Calculations with vdW-DF-cx in Quantum ESPRESSO 7.5 gave Fermi velocities for 13 crystals of two elements, as tabulated below. Unlike the other columns, mean atomic mass follows from the formula alone.

\begin{tabular}{lrrr}
\hline
crystal & structure & mean Fermi velocity (×10⁵ m/s) & mean atomic mass (u) \\
\hline
PdBi & NiAs type & 8.398 & 157.70 \\
Ag3Hg & Cu3Au type & 13.158 & 131.05 \\
PdTe & NiAs type & 5.908 & 117.01 \\
PdSb & NiAs type & 7.667 & 114.09 \\
YGa2 & P6/mmm & 6.373 & 76.12 \\
CdO & rock salt & 2.357 & 64.20 \\
CdO & CsCl type & 1.580 & 64.20 \\
ZrAl & P4/mmm & 4.914 & 59.10 \\
Li3Hg & Cu3Au type & 8.199 & 55.35 \\
GaS & rock salt & 8.834 & 50.89 \\
YSi2 & P6/mmm & 6.698 & 48.36 \\
TiAl & P4/mmm & 3.655 & 37.42 \\
MgAl & P4/mmm & 11.657 & 25.64 \\
\hline
\end{tabular}

Across these crystals, Fermi velocity and mean atomic mass vary without a clear connection.